## Calculated volume per atom and band gap of crystals of two elements

For 9 crystals of two elements, the volume per atom and band gap given below were calculated with PBE+D3(BJ) using VASP. Mean atomic masses in the table follow from the formulas and are not outputs of the calculations.

| crystal | structure | mean atomic mass (u) | volume per atom (Å³) | band gap (eV) |
|---|---|---|---|---|
| CuCl | zinc blende | 49.5 | 19.018 | 0.62 |
| Te3Cl2 | P2_1/c | 90.7 | 29.994 | 1.23 |
| HgO | P3_121 | 108.3 | 16.935 | 1.18 |
| MgI2 | P6_3mc | 92.7 | 33.546 | 3.37 |
| YI3 | C2/m | 117.4 | 41.671 | 2.49 |
| HfS2 | P6_3mc | 80.9 | 21.835 | 0.97 |
| PtAs2 | Pa-3 | 115.0 | 17.928 | 0.20 |
| Li2Sn5 | P4/mbm | 86.8 | 23.020 | 0.00 |
| AgF2 | P2_1/c | 48.6 | 15.267 | 0.00 |

A larger volume per atom tends to go with a larger band gap, although not in every case. One departure from the trend concerns Li2Sn5 and HgO. The volume per atom is 23.020 Å³ for Li2Sn5 and 16.935 Å³ for HgO, while the band gap is 0.00 eV and 1.18 eV respectively, so the band gap of Li2Sn5 is smaller. The band gaps from PBE+D3(BJ) are, as a rule, lower than measured band gaps.